## Films that contain cobalt compared by net spin moment per atom and work function

For 10 films that contain cobalt, we calculated net spin moment per atom and work function with PBE, using VASP. The results are given in the following table.

```
crystal        crystal structure                     film  net moment per atom (μB)  work function (eV)
Fe4Co(0001)                 R-3m                   12.3 Å                      2.44               3.898
Co3Cu2(111)                    –  10 Å, Cu at the surface                      0.95               4.969
TiCo2Sn(110)             Heusler                    6.5 Å                      0.01               4.321
Fe3CoPd(0001)                  –   8 Å, Pd at the surface                      2.06               4.399
CoPdPt2(100)                   –   9 Å, Co at the surface                      0.82               5.284
MnCoPb(11-20)           P6_3/mmc                    9.0 Å                      1.61               4.178
ZrCoH3(100)                 Cmcm                    7.1 Å                      0.16               3.722
CoNi3Pd2(010)               Amm2                    3.7 Å                      0.83               4.904
CoCu3Ag(010)                Imm2                    3.7 Å                      0.37               4.538
ScHfCo2(110)             Heusler                    8.9 Å                      0.03               3.977
```

No clear connection between the work function and the net spin moment per atom can be seen in these data. Among these crystals, Fe4Co(0001) has the largest net spin moment per atom (2.44 μB), while TiCo2Sn(110) has the smallest (0.01 μB).